### Minimum direct gaps of crystals that contain indium

Calculations with GLLB-SC in GPAW give the minimum direct gaps for the 14 crystals that contain indium in the table below. Before these calculations, the structures were relaxed with a different method, HSE06. The mean atomic mass is fixed by the composition, so it is given here without any calculation.

```
crystal      structure  mean atomic mass (u)  minimum direct gap (eV)
In2Ge2O7          C2/m                    44                      4.5
VInO4           I4_1/a                    38                      3.5
In2O3             R-3c                    56                      3.0
Al3InP4           Amm2                    40                      2.6
AlGa4InN6         Cmmm                    42                      2.4
InAgO2            R-3m                    64                      2.0
In2S3             R-3c                    65                      1.8
InP           wurtzite                    73                      1.5
InP        zinc blende                    73                      1.4
AlInAs2           P3m1                    73                      1.3
GaInP2            P3m1                    62                      1.2
GaInAsP           Pmm2                    73                      0.8
InCuTe2          I-42d                   108                      0.7
AgInTe2          I-42d                   119                      0.7
```

Of the crystals in the table, 4 contain oxygen. Their mean minimum direct gap is 3.2 eV, while that of the others is 1.4 eV. If we compare two crystals, the one with the higher mean atomic mass will in most cases have the smaller minimum direct gap. InP (wurtzite) and GaInP2 go against the tendency. Although the mean atomic mass of InP (wurtzite) is higher (73 u versus 62 u), its minimum direct gap is larger than that of GaInP2 (1.5 eV versus 1.2 eV). Likewise, In2Ge2O7 has a higher mean atomic mass than Al3InP4 (44 u and 40 u), while its minimum direct gap is larger: 4.5 eV for In2Ge2O7 and 2.6 eV for Al3InP4.